# Maximum zone-centre phonon frequency without LO shift and Young's modulus of crystals that contain silicon, calculated

We calculated maximum zone-centre phonon frequency without LO shift and Young's modulus for 11 crystals that contain silicon. The runs used PBEsol in the unnamed plane-wave code. Results are in the table. The calculations do not give the mean atomic mass. The formula fixes it.

| crystal | structure | mean atomic mass (u) | max. phonon at Γ, no LO shift (cm⁻¹) | Young's modulus (GPa) |
|---|---|---|---|---|
| Ir4SiGe3 | R3 | 126.86 | 300 | 179.8 |
| W2SiC | P-6m2 | 101.94 | 622 | 446.4 |
| NbMoSi | P3m1 | 72.31 | 417 | 125.4 |
| TiPdSi | P-62m | 60.79 | 376 | 228.2 |
| Ti2PdSi2 | P4/mbm | 51.66 | 477 | 258.2 |
| Ti2NbSi4Ge2 | C222 | 49.58 | 399 | 304.5 |
| NiRu2Si6 | I4/mmm | 47.70 | 387 | 107.6 |
| La2ZnSiO6 | R-3 | 46.73 | 744 | 153.6 |
| Si11Pb | P3m1 | 43.01 | 488 | 106.9 |
| Sr2SiGeO6 | Fm-3m | 37.19 | 811 | 344.5 |
| Zn2SiO4 | Pbam | 31.83 | 793 | 189.9 |

Sr2SiGeO6 has the highest maximum zone-centre phonon frequency without LO shift in the table, at 811 cm⁻¹. Ir4SiGe3 has the lowest, at 300 cm⁻¹. The trend is negative. Crystals whose mean atomic mass is higher usually show a lower maximum zone-centre phonon frequency without LO shift. Compare W2SiC and NiRu2Si6. Mean atomic mass: 101.94 u and 47.70 u. Maximum zone-centre phonon frequency without LO shift: 622 cm⁻¹ and 387 cm⁻¹. So W2SiC has the higher mean atomic mass but the higher maximum zone-centre phonon frequency without LO shift. The 3 crystals that contain oxygen have a mean maximum zone-centre phonon frequency without LO shift of 783 cm⁻¹. The others average 433 cm⁻¹.